## Data memo: band gap, volume per atom and density of crystals that contain zinc

Calculations with r2SCAN+D3(BJ) in the unnamed code gave the band gap, volume per atom and density shown below for 15 crystals that contain zinc. Mean atomic mass is derived from the formula, not from the calculations.

\begin{tabular}{lrrrr}
\hline
crystal & band gap (eV) & mean atomic mass (u) & volume per atom (Å³) & density (g/cm³) \\
\hline
ZnGeN2 (P-6m2) & 0.00 & 42 & 12.571 & 5.5 \\
ZnSnO2 (C2/m) & 0.00 & 54 & 13.012 & 6.9 \\
LiZnAuSn (F-43m) & 0.00 & 97 & 17.035 & 9.5 \\
Cu2ZnSnSe4 (I-42m) & 0.00 & 78 & 22.699 & 5.7 \\
ZnHgTeSe (P3m1) & 0.17 & 118 & 28.440 & 6.9 \\
MgZn2N2 (P-3m1) & 0.78 & 37 & 10.690 & 5.7 \\
Zn2SiGeAs4 (I-4) & 1.03 & 66 & 21.640 & 5.1 \\
NaScZn4N4 (P2/m) & 1.30 & 39 & 11.165 & 5.7 \\
ZnGa2S4 (R-3m) & 1.59 & 48 & 20.084 & 3.9 \\
ZnSe (zinc blende) & 1.94 & 72 & 22.361 & 5.4 \\
Zn2BeTeSe2 (P3m1) & 1.95 & 71 & 22.289 & 5.3 \\
Mg2ZnCdSe4 (Pm) & 2.20 & 68 & 25.571 & 4.4 \\
Zn2AlAgS4 (I-42m) & 2.49 & 49 & 20.062 & 4.1 \\
ZnH10C10N2F4 (P2\_1/c) & 2.90 & 11 & 9.396 & 2.0 \\
ZnCN2 (I-42d) & 3.89 & 26 & 12.850 & 3.4 \\
\hline
\end{tabular}

Averaged over the 3 crystals that contain tin, the band gap is 0.00 eV. Over the remaining crystals it is 1.69 eV. As a rule, the density is lower for the crystals whose band gap is larger. One exception is ZnHgTeSe against ZnGeN2: ZnHgTeSe has the larger band gap (0.17 eV against 0.00 eV), yet its density is higher (6.9 g/cm³ against 5.5 g/cm³). Another deviation occurs between ZnSe and Zn2SiGeAs4. The band gap is larger for ZnSe (1.94 eV) than for Zn2SiGeAs4 (1.03 eV), whereas the density is higher for ZnSe (5.4 g/cm³) than for Zn2SiGeAs4 (5.1 g/cm³). These calculations do not show whether all of these crystals can be made. Some exist only on paper.